The table lists ionisation energy, minimum direct gap and electron affinity for 9 films with (100) faces. All values were calculated with PBE in CP2K. Before these calculations, each structure was relaxed with PBEsol.

| crystal | crystal structure | film | ionisation energy (eV) | minimum direct gap (eV) | electron affinity (eV) |
|---|---|---|---|---|---|
| TiO2(100) | rutile | 4.6 Å | 8.0 | 3.2 | 4.75 |
| LiGeBO4(100) | I-4 | 4.5 Å | 7.3 | 2.3 | 5.09 |
| Al3In2AsP4(100) | Imm2 | 8.0 Å | 5.7 | 1.4 | 4.27 |
| GaAl3N4(100) | Pmn2_1 | 4.7 Å | 5.4 | 1.9 | 3.59 |
| SrHfO3(100) | I4/mcm | 5.7 Å | 5.3 | 3.9 | 1.61 |
| Hg5TeSe2S2(100) | Imm2 | 6.5 Å | 5.1 | 0.5 | 4.53 |
| CdPbSe2(100) | Pmn2_1 | 6.1 Å | 4.9 | 0.8 | 4.13 |
| TaBiTe4(100) | Pmn2_1 | 5.8 Å | 4.7 | 0.5 | 4.42 |
| Al3Ga2Sb5(100) | C2 | 9.7 Å | 4.6 | 0.5 | 4.04 |

Ionisation energy and minimum direct gap go together, as a rule. A higher ionisation energy mostly comes with a larger minimum direct gap. Exceptions exist. Take LiGeBO4(100): its ionisation energy, 7.3 eV, is higher than that of SrHfO3(100), 5.3 eV. Yet its minimum direct gap, 2.3 eV, is smaller than that of SrHfO3(100), 3.9 eV.